# Calculated surface energy and mean nearest-neighbour distance of films that contain gallium

With PBEsol in GPAW 26.7.0, the surface energy and mean nearest-neighbour distance were calculated for 11 films that contain gallium, and the table collects the results.

| crystal | crystal structure | film | surface energy (J/m²) | mean nearest-neighbour distance (Å) |
|---|---|---|---|---|
| GaInS3(11-20) | R3c | 12.7 Å | 0.35 | 2.3099 |
| Ca2GaSn(010) | Amm2 | 6.8 Å | 0.92 | 2.9112 |
| AlGaAu(11-20) | R-3m | 8.5 Å | 1.12 | 2.6078 |
| GaCuPtAs(11-20) | P3m1 | 3.8 Å | 0.97 | 2.4541 |
| GaAs(0001) | R-3m | 6.7 Å | 0.82 | 2.3968 |
| Ga3AlAs4(11-20) | P3m1 | 6.0 Å | 0.68 | 2.4441 |
| YGa3(0001) | P6_3/mmc | 9.0 Å | 1.18 | 2.7995 |
| AlGa2As3(010) | Imm2 | 12.1 Å | 0.67 | 2.4478 |
| AlGaInAs3(010) | Imm2 | 4.1 Å | 0.56 | 2.4448 |
| AlGa3SbAs3(010) | Cm | 4.1 Å | 0.54 | 2.4387 |
| AgGaS2(110) | I-42d | 10.0 Å | 0.43 | 2.3177 |

A higher surface energy mostly goes with a larger mean nearest-neighbour distance. An exception is GaAs(0001): its surface energy is higher than that of AlGaInAs3(010) (0.82 J/m² against 0.56 J/m²), yet its mean nearest-neighbour distance is smaller (2.3968 Å against 2.4448 Å). Of the crystals listed, YGa3(0001) has the highest surface energy, at 1.18 J/m², and GaInS3(11-20) the lowest surface energy, at 0.35 J/m².